# Table of effective hole mass, minimum direct gap and effective electron mass for crystals of three elements

This table holds calculated effective hole mass, minimum direct gap and effective electron mass for 9 crystals of three elements. I ran the calculations in CP2K 2026.2 at the LDA level. The structures used here were relaxed beforehand with rVV10. I did not calculate the mean atomic mass. It follows directly from the formula of each crystal.

```
crystal           hole mass (mₑ)  minimum direct gap (eV)  electron mass (mₑ)  mean atomic mass (u)
Sn2SeS (Amm2)               0.09                     0.38                 0.2                    87
B6AsN5 (R32)                0.43                     1.55                 0.7                    17
B6PN5 (R32)                 0.45                     1.81                 0.7                    14
Ga2Ge2O5 (P-3m1)            0.98                     0.75                 0.2                    41
SnPb5O6 (Pm)                1.54                     1.47                 0.3                   104
GePbO2 (P4/nmm)             1.78                     1.47                 0.4                    78
GeSn3O4 (P4mm)              1.78                     1.51                 0.3                    62
AlBN2 (Amm2)                1.87                     2.76                 0.5                    16
H3CCl (P2_1/c)              2.87                     5.13                 1.3                    10
```

Where the effective electron mass is larger, the minimum direct gap tends to be larger too. The tendency does not hold for B6AsN5 and AlBN2. The effective electron mass of B6AsN5 is larger (0.7 mₑ against 0.5 mₑ), but its minimum direct gap (1.55 eV) is smaller than that of AlBN2 (2.76 eV). Averaged over the 4 crystals that contain oxygen, the effective electron mass is 0.3 mₑ. For the rest it is 0.7 mₑ.